### Crystals of three elements: calculated volume per atom, maximum zone-centre phonon frequency without LO shift and minimum optical phonon frequency

For 11 crystals of three elements, we calculated the volume per atom, maximum zone-centre phonon frequency without LO shift and minimum optical phonon frequency with PW91, using VASP 6.6.1. The results are given below. The mean atomic mass follows from the formula alone and does not depend on the calculations.

```
crystal           volume per atom (Å³)  mean atomic mass (u)  max. phonon at Γ, no LO shift (cm⁻¹)  min. optical phonon at Γ (cm⁻¹)
HgCdTe2 (P-4m2)                  36.56                 142.1                                   136                            24.37
HgCdSe2 (P-4m2)                  30.31                 117.7                                   168                            28.19
ZnCdSe2 (P-4m2)                  26.58                  83.9                                   185                            51.59
CdZnS2 (P-4m2)                   22.99                  60.5                                   292                            69.73
Hf2CdAg (P4mm)                   20.88                 144.3                                   154                            80.74
ZrSiS (P4/nmm)                   17.18                  50.5                                   337                           129.27
ZnCdO2 (P-4m2)                   14.50                  52.4                                   476                            97.10
LaScO3 (P3m1)                    14.14                  46.4                                   568                           125.20
Al2CuRu (P4/mmm)                 13.51                  54.6                                   395                           131.48
ZrGeO4 (P-4m2)                   11.01                  38.0                                   681                           −47.05
ScAl3N4 (Pm-3m)                   9.38                  22.7                                   693                           248.87
```

Where the maximum zone-centre phonon frequency without LO shift is higher, the volume per atom is usually smaller. ZnCdSe2 departs from this trend. Its maximum zone-centre phonon frequency without LO shift is higher than that of Hf2CdAg (185 cm⁻¹ against 154 cm⁻¹), yet its volume per atom is larger (26.58 Å³ against 20.88 Å³). The mean volume per atom is 25.30 Å³ among the 6 crystals that contain cadmium and 13.04 Å³ among the rest.

Calculations with PW91 usually yield volumes slightly above measured values, and densities slightly below them. Negative entries in the table denote imaginary phonon frequencies, which indicate that the structure is not stable in this form.